Results for point defects in crystals that contain hydrogen: maximum atomic spin moment and maximum shift of a host atom

The table below lists the maximum atomic spin moment and maximum shift of a host atom of 9 point defects in crystals that contain hydrogen, all of which I calculated with PBE in GPAW 26.7.0.

\begin{tabular}{lrrrr}
\hline
crystal & crystal structure & defect & max. spin moment of an atom (μB) & max. shift of a host atom (Å) \\
\hline
CsH & CsCl type & H vacancy, cell of 31 atoms & 0.008 & 0.1 \\
RbKH2 & R-3m & H interstitial, cell of 29 atoms & 0.028 & 1.1 \\
CsHF2 & I4/mcm & Cs vacancy, cell of 31 atoms & 0.050 & 0.4 \\
LiH & rock salt & H vacancy, cell of 53 atoms & 0.024 & 0.0 \\
LiMgH3 & R3c & Li-on-Mg antisite, cell of 70 atoms & 0.029 & 0.1 \\
CaCdH4O4 & – & H vacancy (site 1 of 2), sheet, cell of 19 atoms & 0.455 & 0.2 \\
AlH3 & Pnnm & Al vacancy (site 1 of 2), cell of 47 atoms & 0.113 & 3.3 \\
K2PtH6 & Fm-3m & H vacancy, cell of 35 atoms & 0.289 & 0.0 \\
LiHS & Pcca & H vacancy (site 2 of 2), cell of 47 atoms & 0.408 & 0.2 \\
\hline
\end{tabular}

Comparing the maximum shift of a host atom with the maximum atomic spin moment, I did not see a consistent pattern in these crystals.